The following table contains calculated values of minimum optical phonon frequency and Debye temperature for 6 crystals of three elements. The calculations were carried out in SevenNet 0.13.0 with SevenNet-l3i5+D3(BJ).

```
crystal          min. optical phonon at Γ (cm⁻¹)  elastic Debye temperature (K)
HfGeO4 (P2/c)                               96.7                          394.6
Ga3In4As7 (R3m)                             25.1                          238.7
Ga2SiO5 (Pnnm)                              79.7                          562.8
La5ScO9 (R3)                                78.9                          289.0
In3As2P (C2)                                53.0                          240.6
TaNbP2 (Imm2)                              133.3                          450.0
```

As a rule, crystals with a higher Debye temperature are seen to have a higher minimum optical phonon frequency as well, although there are exceptions. An exception to this tendency is formed by Ga2SiO5 and HfGeO4. The Debye temperature of Ga2SiO5 is higher (562.8 K against 394.6 K), yet its minimum optical phonon frequency (79.7 cm⁻¹) is lower than that of HfGeO4 (96.7 cm⁻¹). The highest Debye temperature in the table is found for Ga2SiO5 (562.8 K), and the lowest Debye temperature for Ga3In4As7 (238.7 K).